**Single layers and their electron affinity and band gap**

Calculations with HSE06@PBE in GPAW gave the electron affinity and band gap of 11 single layers. The table shows the results. A separate relaxation with r2SCAN+D3(BJ) gave the crystal structures used here.

```json
[
  {"crystal": "LaI3", "electron affinity (eV)": 2.26, "band gap (eV)": 5.1},
  {"crystal": "MgI2", "electron affinity (eV)": 2.38, "band gap (eV)": 4.6},
  {"crystal": "ZnCdH4O4", "electron affinity (eV)": 1.56, "band gap (eV)": 4.0},
  {"crystal": "ZnI2", "electron affinity (eV)": 2.83, "band gap (eV)": 3.8},
  {"crystal": "CdI2", "electron affinity (eV)": 3.56, "band gap (eV)": 3.3},
  {"crystal": "HgI2", "electron affinity (eV)": 3.89, "band gap (eV)": 2.9},
  {"crystal": "SiP2", "electron affinity (eV)": 3.81, "band gap (eV)": 2.3},
  {"crystal": "PtSnSe2S2", "electron affinity (eV)": 4.53, "band gap (eV)": 2.0},
  {"crystal": "NbI2O", "electron affinity (eV)": 3.80, "band gap (eV)": 1.7},
  {"crystal": "WMoTe4", "electron affinity (eV)": 3.35, "band gap (eV)": 1.5},
  {"crystal": "HfSe2", "electron affinity (eV)": 4.57, "band gap (eV)": 1.4}
]
```

HfSe2 has the largest electron affinity in the table, 4.57 eV. ZnCdH4O4 has the smallest, 1.56 eV. The electron affinity and the band gap tend to move in opposite directions. A larger electron affinity usually goes with a smaller band gap. An exception is HgI2. Its electron affinity of 3.89 eV is larger than the 3.35 eV of WMoTe4. Its band gap of 2.9 eV is larger than the 1.5 eV of WMoTe4.